Results for crystals that contain titanium: density of states near the Fermi level, density, volume per atom and formation energy

Using VASP at the PBEsol level, we calculated the density of states near the Fermi level, density, volume per atom and formation energy of 9 crystals that contain titanium. The results are tabulated below.

\begin{tabular}{lrrrr}
\hline
crystal & DOS within 0.2 eV of the Fermi level (states/eV per atom) & density (g/cm³) & volume per atom (Å³) & formation energy (eV/atom) \\
\hline
Ti2GeO3 (P-6m2) & 0.7 & 5.49 & 10.898 & -2.1711 \\
LiTiS2 (R-3m) & 0.5 & 3.22 & 15.313 & -1.4908 \\
Ti4AlGa3 (Pmmm) & 0.8 & 5.81 & 15.273 & -0.4972 \\
TiNiSi4 (R-3m) & 0.3 & 4.19 & 14.449 & -0.4257 \\
TiAgGe (I4/mmm) & 0.4 & 7.74 & 16.327 & -0.3340 \\
TiNi5 (F-43m) & 1.1 & 8.36 & 11.306 & -0.2447 \\
TiZn2Ni (P4/mmm) & 0.9 & 7.47 & 13.186 & -0.2182 \\
TiTa2Mo3 (P4/mmm) & 1.1 & 12.05 & 16.026 & -0.1328 \\
Ti4Ge2SnC3 (P3m1) & 0.5 & 5.02 & 16.265 & 0.1054 \\
\hline
\end{tabular}

Crystals with a higher density generally have a higher density of states near the Fermi level as well, although the trend is not without exceptions. For TiAgGe and Ti2GeO3 the pattern is reversed: TiAgGe has the higher density (7.74 g/cm³ vs 5.49 g/cm³) but the lower density of states near the Fermi level (0.4 states/eV per atom vs 0.7 states/eV per atom).